**Computed volume per atom, formation energy and density of crystals that contain potassium**

The table lists the volume per atom, formation energy and density of 7 crystals that contain potassium, which we calculate with MACE-MPA-0 in MACE. Unlike the other columns, the mean atomic mass results from the formula alone.

<table>
<tr><th>crystal</th><th>structure</th><th>volume per atom (Å³)</th><th>formation energy (eV/atom)</th><th>density (g/cm³)</th><th>mean atomic mass (u)</th></tr>
<tr><td>KInSeO</td><td>Pmm2</td><td>26.320</td><td>−1.1432</td><td>3.93</td><td>62.22</td></tr>
<tr><td>K2ICl</td><td>P4/mmm</td><td>40.215</td><td>−1.7896</td><td>2.48</td><td>60.14</td></tr>
<tr><td>K4Bi2O5</td><td>Amm2</td><td>23.018</td><td>−1.3879</td><td>4.29</td><td>59.49</td></tr>
<tr><td>K2TaNbO6</td><td>Cm</td><td>13.407</td><td>−2.7079</td><td>5.55</td><td>44.80</td></tr>
<tr><td>K3TaNbSbO9</td><td>Amm2</td><td>13.135</td><td>−2.3666</td><td>5.54</td><td>43.79</td></tr>
<tr><td>KTiSn2O6</td><td>Amm2</td><td>20.045</td><td>−2.0101</td><td>3.48</td><td>42.04</td></tr>
<tr><td>K3NbO8</td><td>I-42m</td><td>16.296</td><td>−1.5505</td><td>2.87</td><td>28.18</td></tr>
</table>

Sorting by formation energy, we find that the volume per atom mostly rises along with it. A case that does not fit is the comparison of K4Bi2O5 (formation energy −1.3879 eV/atom, volume per atom 23.018 Å³) with K2ICl (formation energy −1.7896 eV/atom, volume per atom 40.215 Å³), where the higher formation energy is accompanied by a smaller volume per atom. Grouping the 3 crystals that contain niobium gives a mean volume per atom of 14.279 Å³. Outside this group the mean is 27.400 Å³. The volume per atom is largest for K2ICl, at 40.215 Å³, and smallest for K3TaNbSbO9, at 13.135 Å³.